## Effective electron mass, effective hole mass and minimum direct gap of sheets that contain germanium

For 6 sheets that contain germanium, I computed the effective electron mass, effective hole mass and minimum direct gap with GPAW 26.7.0 with local orbitals at the LDA level, and the results are collected in the following table. The geometry of each crystal comes from a prior relaxation with rev-vdW-DF2.

```json
[
  {"crystal": "ScGe2SbSe5", "form": "single layer", "electron mass (mₑ)": 0.79, "hole mass (mₑ)": 0.288, "minimum direct gap (eV)": 0.76},
  {"crystal": "GeSnS2", "form": "2 layers", "electron mass (mₑ)": 0.24, "hole mass (mₑ)": 0.434, "minimum direct gap (eV)": 1.12},
  {"crystal": "Ge5Sn3Se5S3", "form": "single layer", "electron mass (mₑ)": 0.22, "hole mass (mₑ)": 0.273, "minimum direct gap (eV)": 1.03},
  {"crystal": "Ge2Sn2TeS3", "form": "single layer", "electron mass (mₑ)": 0.21, "hole mass (mₑ)": 0.844, "minimum direct gap (eV)": 0.89},
  {"crystal": "Ge3SnSe4", "form": "2 layers", "electron mass (mₑ)": 0.20, "hole mass (mₑ)": 0.265, "minimum direct gap (eV)": 1.06},
  {"crystal": "Ge4TeSeS2", "form": "2 layers", "electron mass (mₑ)": 0.18, "hole mass (mₑ)": 0.507, "minimum direct gap (eV)": 0.90}
]
```

In this table, the minimum direct gap and the effective electron mass show no clear relation to each other.